# Crystals that contain tin: formation energy and volume per atom

Calculations with MACE 0.3.16 at the MACE-MPA-0 level furnish the formation energy and volume per atom of the 8 crystals that contain tin collected in the following table. The mean atomic mass is not a result of the calculations but follows directly from the chemical formula.

```
crystal,formation energy (eV/atom),mean atomic mass (u),volume per atom (Å³)
ZrSi4Sn3S2O14 (Pm),-2.15,35.3,13.285
Ni3Cu2PdSn2 (Pn-3m),-0.18,80.9,14.012
SnPb3S4 (Pm-3m),-0.50,108.6,26.708
CdSnSe2 (P4/mmm),-0.46,97.3,25.600
SiGe2Sn (C2/m),0.07,73.0,24.909
Ni6Sn2P (P-62m),-0.27,69.0,13.355
GeSnSb2TeSe4 (Cm),-0.22,97.6,30.326
V3Sn (Pm-3n),-0.06,67.9,15.286
```

Within this table, the formation energy and the volume per atom show no clear relation to one another. The extremes of formation energy are found in SiGe2Sn (0.07 eV/atom) and ZrSi4Sn3S2O14 (-2.15 eV/atom).